Calculated lattice parameter c, mean nearest-neighbour distance and maximum atomic spin moment of crystals of space group I4_1/a

Here the calculated lattice parameter c, mean nearest-neighbour distance and maximum atomic spin moment are shown for 6 crystals of space group I4_1/a. The values come from r2SCAN calculations carried out in VASP.

```
crystal  c (Å)  mean nearest-neighbour distance (Å)  max. spin moment of an atom (μB)
CaMn2O4   9.53                                1.944                              3.68
CaNi2O4   8.72                                1.905                              0.85
Mn2CdO4   8.49                                1.962                              3.75
MgMn2O4   8.25                                1.939                              3.73
Mn2ZnO4   8.19                                1.938                              3.73
MgNi2O4   8.07                                1.889                              0.86
```

The maximum atomic spin moment ranges from 0.85 μB for CaNi2O4 to 3.75 μB for Mn2CdO4. Across most of the table, the crystals with a larger mean nearest-neighbour distance are also the ones with a larger maximum atomic spin moment. This does not hold for CaMn2O4 and Mn2ZnO4. Although CaMn2O4 has the larger mean nearest-neighbour distance of the two (1.944 Å against 1.938 Å), its maximum atomic spin moment is smaller, at 3.68 μB against 3.73 μB.